Calculations with PET-OMAD-S in UPET provided the Debye temperature and Grüneisen parameter of 15 crystals of four elements, which are summarized in the table below. Whether each of these crystals can be made is not answered by calculations of this type, and some exist only on paper.

```
crystal              elastic Debye temperature (K)  Grüneisen parameter at 300 K
YScAlN3 (P3m1)                                 716                           1.9
GaInCu2Te4 (I-4)                               201                           0.9
Al2BAsP2 (I-4m2)                               500                           0.6
SrW2PbO8 (I-4)                                 257                           1.2
Mg2TiSnO6 (R3)                                 604                           1.2
ZnCdSeS (R3m)                                  243                           0.7
Cs2NaScF6 (Fm-3m)                              279                           1.8
Al2GaAs2P (P3m1)                               373                           0.5
Na4MgZn3As4 (I-42m)                            277                           1.5
Y3ScPt4Sb4 (P-43m)                             271                           1.7
AlBPN (P3m1)                                   851                           0.7
CaMgCdSb2 (P3m1)                               238                           1.3
CaScGeH (P-6m2)                                339                           0.2
Hf2NbC2N (I4mm)                                547                           1.9
Y2ScGaN4 (R-3m)                                504                           2.2
```

For these crystals, knowing the Grüneisen parameter says little about the Debye temperature. If the table is split into the 3 crystals that contain yttrium and the remainder, the mean Grüneisen parameter is 1.9 in the first group and 1.0 in the second.